Computed work function, density of states near the Fermi level and mean nearest-neighbour distance for films that contain hafnium

I calculated the work function, density of states near the Fermi level and mean nearest-neighbour distance of 6 films that contain hafnium with PBEsol in GPAW 26.7.0 and list the results in the table below.

```json
[
  {"crystal": "Hf2NbN3(001)", "crystal structure": "Immm", "film": "9.5 Å", "work function (eV)": 3.616, "DOS within 0.2 eV of the Fermi level (states/eV per atom)": 0.5, "mean nearest-neighbour distance (Å)": 2.168},
  {"crystal": "HfTiSi2(100)", "crystal structure": "–", "film": "7 Å, Hf at the surface", "work function (eV)": 3.703, "DOS within 0.2 eV of the Fermi level (states/eV per atom)": 0.5, "mean nearest-neighbour distance (Å)": 2.665},
  {"crystal": "HfCu(110)", "crystal structure": "CsCl type", "film": "11.3 Å", "work function (eV)": 4.059, "DOS within 0.2 eV of the Fermi level (states/eV per atom)": 1.4, "mean nearest-neighbour distance (Å)": 2.697},
  {"crystal": "ZrHfC2(001)", "crystal structure": "–", "film": "9 Å, Hf at the surface", "work function (eV)": 4.160, "DOS within 0.2 eV of the Fermi level (states/eV per atom)": 0.2, "mean nearest-neighbour distance (Å)": 2.273},
  {"crystal": "Hf3Rh2Sn5(11-20)", "crystal structure": "–", "film": "8 Å, Rh at the surface", "work function (eV)": 4.312, "DOS within 0.2 eV of the Fermi level (states/eV per atom)": 0.6, "mean nearest-neighbour distance (Å)": 2.772},
  {"crystal": "HfIr3(111)", "crystal structure": "–", "film": "9 Å, Hf at the surface", "work function (eV)": 4.907, "DOS within 0.2 eV of the Fermi level (states/eV per atom)": 1.1, "mean nearest-neighbour distance (Å)": 2.718}
]
```

I observe a tendency for the work function to increase along with the mean nearest-neighbour distance, with some exceptions. An exception: HfTiSi2(100) has a larger mean nearest-neighbour distance than ZrHfC2(001) (2.665 Å against 2.273 Å), yet its work function of 3.703 eV is smaller than the 4.160 eV of ZrHfC2(001). The work function ranges from 3.616 eV for Hf2NbN3(001) to 4.907 eV for HfIr3(111). A nearly identical mean nearest-neighbour distance (2.697 Å for HfCu(110), 2.718 Å for HfIr3(111)) does not imply a similar work function: the values are 4.059 eV and 4.907 eV.